We calculated the Fermi velocity and density of states near the Fermi level of 12 crystals that contain nickel with r2SCAN, using Quantum ESPRESSO. The results are collected in the table. Structure relaxation had been done in advance, with PBEsol. The mean atomic mass needed no calculation beyond the formula.

| crystal | structure | mean Fermi velocity (×10⁵ m/s) | mean atomic mass (u) | DOS within 0.2 eV of the Fermi level (states/eV per atom) |
|---|---|---|---|---|
| NiPdSi | half-Heusler | 7.48 | 64.40 | 0.5 |
| NiSi | Pmmn | 6.29 | 43.39 | 0.3 |
| NiN | zinc blende | 5.15 | 36.35 | 0.9 |
| MnFeNiPt | P4mm | 4.61 | 91.14 | 0.6 |
| FeNiPdPt | Pmmm | 4.12 | 104.01 | 0.5 |
| NiW | P4/mmm | 4.03 | 121.27 | 0.9 |
| Co2NiPt | P4/mmm | 3.85 | 92.91 | 0.8 |
| TiNi | CsCl type | 3.77 | 53.28 | 1.2 |
| Ni2Pt | CdI2 type | 3.30 | 104.16 | 1.3 |
| NiPtRu2 | P4/mmm | 3.16 | 113.98 | 1.6 |
| Ni2AgAu | Pmm2 | 2.74 | 105.56 | 1.0 |
| CoNiSi | half-Heusler | 2.34 | 48.57 | 1.3 |

The Fermi velocity was highest for NiPdSi (7.48 ×10⁵ m/s) and lowest for CoNiSi (2.34 ×10⁵ m/s). In most cases, the crystals with the higher Fermi velocity showed the lower density of states near the Fermi level. Comparing NiN with FeNiPdPt gave an exception. NiN had a higher Fermi velocity, 5.15 ×10⁵ m/s against 4.12 ×10⁵ m/s, and still a density of states near the Fermi level that was higher, 0.9 states/eV per atom against 0.5 states/eV per atom. Likewise, Ni2Pt had a higher Fermi velocity than Ni2AgAu, 3.30 ×10⁵ m/s as opposed to 2.74 ×10⁵ m/s, while the density of states near the Fermi level of Ni2Pt was higher than that of Ni2AgAu, 1.3 states/eV per atom as opposed to 1.0 states/eV per atom.